## Calculated density, longitudinal speed of sound, elastic constant C11 and transverse speed of sound for crystals that contain oxygen

For 6 crystals that contain oxygen I calculated the density, longitudinal speed of sound, elastic constant C11 and transverse speed of sound with SevenNet-l3i5, using SevenNet 0.13.0, and collected the results in the table below.

\begin{tabular}{lrrrrr}
\hline
crystal & structure & density (g/cm³) & longitudinal speed of sound (km/s) & C11 (GPa) & transverse speed of sound (km/s) \\
\hline
SiCO4 & F-43m & 2.1 & 11.8 & 253 & 5.80 \\
TiSi2SnO8 & I-4m2 & 4.6 & 8.4 & 374 & 4.19 \\
Li6AsPO8 & P23 & 2.8 & 6.4 & 119 & 3.64 \\
NaLiTi4O6 & P-3m1 & 4.4 & 6.4 & 180 & 3.08 \\
SnPbBi2O6 & R-3 & 8.2 & 3.5 & 115 & 1.88 \\
Li2NbBiO6 & R3 & 5.5 & 4.1 & 156 & 1.86 \\
\hline
\end{tabular}

The elastic constant C11 ranges from 115 GPa for SnPbBi2O6 up to 374 GPa for TiSi2SnO8. On the whole, longitudinal speed of sound and elastic constant C11 rise together here. Where the longitudinal speed of sound is higher, the elastic constant C11 is usually higher as well. For SiCO4 and TiSi2SnO8, the longitudinal speed of sound is 11.8 km/s and 8.4 km/s, and the elastic constant C11 is 253 GPa and 374 GPa. Here the crystal with the higher longitudinal speed of sound has the lower elastic constant C11, against the tendency. Averaged over the 3 crystals that contain lithium, the elastic constant C11 comes to 152 GPa, compared with 247 GPa for the remaining ones.